# Crystals that contain mercury: calculated minimum direct gaps

The minimum direct gaps of 7 crystals that contain mercury were obtained from LDA calculations performed with CP2K and are collected in the table. The geometries used were obtained from a preceding relaxation with PBE. Unlike the other quantities, the mean atomic mass follows from the composition alone and was not obtained from the calculations.

| crystal | structure | mean atomic mass (u) | minimum direct gap (eV) |
|---|---|---|---|
| Cu2HgI4 | I-42m | 119.33 | 0.5 |
| In2HgSe4 | I-4 | 106.59 | 0.4 |
| Cs2HgO2 | I4/mmm | 99.68 | 2.0 |
| CaHgI2F2 | R-3m | 88.74 | 2.3 |
| Cd4HgS5 | R3m | 81.05 | 0.2 |
| ZnCdHgS3 | P3m1 | 79.09 | 0.2 |
| Mg4HgO5 | R-3m | 37.78 | 1.2 |

No clear relation between the minimum direct gap and the mean atomic mass is apparent in this table.